This table collects 18 films with (11-20) faces. Their mean nearest-neighbour distance and surface energy were calculated with UPET at the PET-OMat-S+D3(BJ) level.

| crystal | crystal structure | film | mean nearest-neighbour distance (Å) | surface energy (J/m²) |
|---|---|---|---|---|
| ZnS(11-20) | R3m | 3.8 Å | 2.2607 | 0.6 |
| ScAl2InN4(11-20) | P3m1 | 5.0 Å | 1.9244 | 1.9 |
| AlBPN(11-20) | P3m1 | 7.9 Å | 1.7110 | 1.7 |
| Ga2AsP(11-20) | R3m | 6.0 Å | 2.3780 | 0.9 |
| Zn2SeS(11-20) | R3m | 5.9 Å | 2.3194 | 0.6 |
| AlGaInN3(11-20) | P3m1 | 4.6 Å | 2.0615 | 2.3 |
| MgSiN2(11-20) | P3m1 | 9.3 Å | 1.7695 | 1.3 |
| GaInBiAs(11-20) | R3m | 8.9 Å | 2.5851 | 0.5 |
| Y3AlN4(11-20) | R-3m | 6.7 Å | 2.0971 | 2.1 |
| Al3In2AsP4(11-20) | R3m | 4.0 Å | 2.3645 | 0.8 |
| Al2GaN3(11-20) | P3m1 | 7.8 Å | 1.8555 | 2.5 |
| AlAs(11-20) | wurtzite | 6.0 Å | 2.4394 | 0.9 |
| AlGa4As3P2(11-20) | R3m | 3.9 Å | 2.3596 | 0.8 |
| Al2PN(11-20) | R3m | 5.2 Å | 1.9704 | 1.1 |
| ZnTe(11-20) | wurtzite | 6.4 Å | 2.6016 | 0.4 |
| GaP(11-20) | wurtzite | 3.8 Å | 2.3062 | 0.8 |
| Zn3CdSe2S2(11-20) | P3m1 | 10.0 Å | 2.3821 | 0.5 |
| Be2CdHgS4(11-20) | P3m1 | 3.7 Å | 2.1892 | 0.3 |

- As a rule of thumb for this set, the higher the surface energy, the smaller the mean nearest-neighbour distance, with some exceptions.
- An example that goes the other way: the surface energy of AlAs(11-20) (0.9 J/m²) is higher than that of Be2CdHgS4(11-20) (0.3 J/m²), and still AlAs(11-20) has a larger mean nearest-neighbour distance, 2.4394 Å compared with 2.1892 Å.
- The 7 crystals that contain nitrogen have a mean surface energy of 1.8 J/m². The others average 0.6 J/m².
- If you sort by surface energy, Al2GaN3(11-20) comes out on top with 2.5 J/m², while Be2CdHgS4(11-20) sits at the bottom with 0.3 J/m².